## Crystals of space group Pm that contain nitrogen: density of states near the Fermi level and lattice parameter b

Table 1 lists the density of states near the Fermi level and lattice parameter b of 9 crystals of space group Pm that contain nitrogen, calculated at the PBE level with VASP 6.6.1.

```
crystal     DOS within 0.2 eV of the Fermi level (states/eV per atom)   b (Å)
Ga4SbAs2N                                                       0.103  3.9252
Hf2Ti2CN                                                        0.563  3.2059
TaNb3N4                                                         0.294  3.2228
In4SbAs2N                                                       0.121  4.2120
GaBPN                                                           0.070  3.2369
Ga2In2SbN3                                                      0.148  3.3124
CrMo3CN3                                                        0.560  2.8512
Al4SbAs2N                                                       0.113  3.8443
Ga3InAs2N2                                                      0.126  3.6943
```

The density of states near the Fermi level ranges from 0.070 states/eV per atom for GaBPN to 0.563 states/eV per atom for Hf2Ti2CN. Crystals with a higher density of states near the Fermi level tend to have a smaller lattice parameter b. For In4SbAs2N and GaBPN, the trend does not hold: the density of states near the Fermi level is 0.121 states/eV per atom for In4SbAs2N and 0.070 states/eV per atom for GaBPN, whereas the lattice parameter b is 4.2120 Å and 3.2369 Å, respectively, so the lattice parameter b of In4SbAs2N is larger. The 4 crystals that contain gallium have a mean density of states near the Fermi level of 0.112 states/eV per atom, compared with 0.330 states/eV per atom for the rest. Down the group, the density of states near the Fermi level varies non-monotonically (Al4SbAs2N 0.113 states/eV per atom, Ga4SbAs2N 0.103 states/eV per atom, In4SbAs2N 0.121 states/eV per atom).